The table lists mean nearest-neighbour distance, formation energy and density of states near the Fermi level for 10 crystals that contain silver, calculated at the r2SCAN level with the unnamed code. Unlike the other columns, the mean atomic mass is fixed by the formula alone.

| crystal | mean nearest-neighbour distance (Å) | formation energy (eV/atom) | mean atomic mass (u) | DOS within 0.2 eV of the Fermi level (states/eV per atom) |
|---|---|---|---|---|
| Al3CoAg (P3m1) | 2.4748 | -0.242 | 50 | 0.25 |
| Al3Cu3Ag (R3m) | 2.6146 | 0.038 | 54 | 0.29 |
| Cu2Ag (P4/nmm) | 2.4914 | 0.179 | 78 | 0.29 |
| Ni4AgSn2Sb (I4/mmm) | 2.5643 | 0.253 | 88 | 0.64 |
| TiAg3 (P6_3/mmc) | 2.8827 | 0.140 | 93 | 0.72 |
| CuAg2Sn (Pmn2_1) | 2.8274 | 0.084 | 99 | 0.26 |
| Ag8Au (I4/mmm) | 2.8954 | -0.029 | 118 | 0.25 |
| Nb3AgPtW3 (Pmmm) | 2.7746 | 0.108 | 142 | 0.92 |
| TlAgTe2 (I-4m2) | 2.9928 | -0.049 | 142 | 0.36 |
| AgRhIr2 (P3m1) | 2.6873 | 0.154 | 149 | 0.94 |

Mean nearest-neighbour distance and mean atomic mass tend to increase together across the table. The trend does not hold for TiAg3 and AgRhIr2: with a larger mean nearest-neighbour distance (2.8827 Å against 2.6873 Å), TiAg3 has a lower mean atomic mass (93 u against 149 u). Extremes of mean nearest-neighbour distance: TlAgTe2 at 2.9928 Å and Al3CoAg at 2.4748 Å.